Listed are 10 films that contain gallium with their band gap, electron affinity and ionisation energy, all calculated with optB88-vdW as implemented in CP2K 2026.2. The geometries were relaxed with r2SCAN prior to these calculations.

\begin{tabular}{lrrrrr}
\hline
crystal & crystal structure & film & band gap (eV) & electron affinity (eV) & ionisation energy (eV) \\
\hline
Al2GaAsP2(11-20) & P3m1 & 3.9 Å & 2.142 & 3.8 & 6.0 \\
AlGa3As2P2(010) & Cm & 3.9 Å & 1.853 & 3.9 & 5.7 \\
Ga4InP5(010) & Cm & 7.8 Å & 1.308 & 4.2 & 5.6 \\
AlGa2SbAs2(100) & I-4m2 & 8.2 Å & 0.799 & 4.1 & 4.9 \\
GaCuO2(11-20) & R-3m & 4.5 Å & 0.538 & 4.4 & 5.0 \\
Al4GaAs5(010) & Cm & 6.0 Å & 0.482 & 5.0 & 5.5 \\
Ga5AsP3N(100) & Imm2 & 7.5 Å & 0.454 & 4.7 & 5.1 \\
GaInAs2(11-20) & R3m & 6.2 Å & 0.406 & 4.7 & 5.1 \\
GaIn5N6(10-10) & P31m & 15.6 Å & 0.281 & 5.2 & 5.5 \\
GaIn4Sb5(100) & I-4m2 & 7.0 Å & 0.185 & 4.5 & 4.7 \\
\hline
\end{tabular}

As a rule, though not strictly, the band gap falls as the electron affinity rises in this table. Al4GaAs5(010) and GaIn4Sb5(100) go against this tendency: Al4GaAs5(010) has the larger electron affinity (5.0 eV against 4.5 eV), yet its band gap is larger (0.482 eV against 0.185 eV). Among these crystals, the largest band gap belongs to Al2GaAsP2(11-20) and the smallest band gap to GaIn4Sb5(100).